### Maximum lasting d-shell moment and Sommerfeld coefficient across a set of crystals that contain titanium

w2dynamics 1.1.5 on the bands of Quantum ESPRESSO 7.5 was used with PBEsol+DMFT to calculate maximum lasting d-shell moment and Sommerfeld coefficient. The calculations cover 9 crystals that contain titanium. The table below gives the results. The crystal structures were relaxed beforehand with r2SCAN. The calculations assume a paramagnet at 600 K. Unlike the other values, the mean atomic mass requires no calculation. The formula determines it.

| crystal | structure | max. lasting moment of a d shell (μB) | mean atomic mass (u) | Sommerfeld coefficient γ (mJ/(K²·mol of atoms)) |
|---|---|---|---|---|
| Ti2AlO5 | Cmcm | 0.222 | 25 | 1.2 |
| Ti3Ru | Cmcm | 0.210 | 61 | 2.6 |
| ZrTiGe | I4/mmm | 0.183 | 71 | 1.6 |
| Ti4Al3 | P6/mmm | 0.160 | 39 | 1.5 |
| Ti2N | P-31m | 0.131 | 37 | 2.2 |
| TiB | I4_1/amd | 0.098 | 29 | 1.3 |
| ZrTiSi4 | Amm2 | 0.082 | 42 | 0.5 |
| TiTa2Si2 | P4/mbm | 0.081 | 93 | 0.6 |
| TiSe2 | rutile | 0.036 | 69 | 0.2 |

Of all crystals in the table, Ti2AlO5 has the largest maximum lasting d-shell moment, with 0.222 μB. TiSe2 has the smallest, with 0.036 μB. In this table, a larger Sommerfeld coefficient tends to go with a larger maximum lasting d-shell moment. The tendency has exceptions. Compare Ti2N with Ti2AlO5. The Sommerfeld coefficient is 2.2 mJ/(K²·mol of atoms) for Ti2N and 1.2 mJ/(K²·mol of atoms) for Ti2AlO5, so it is larger for Ti2N. The maximum lasting d-shell moment is 0.131 μB for Ti2N and 0.222 μB for Ti2AlO5, which is smaller for Ti2N.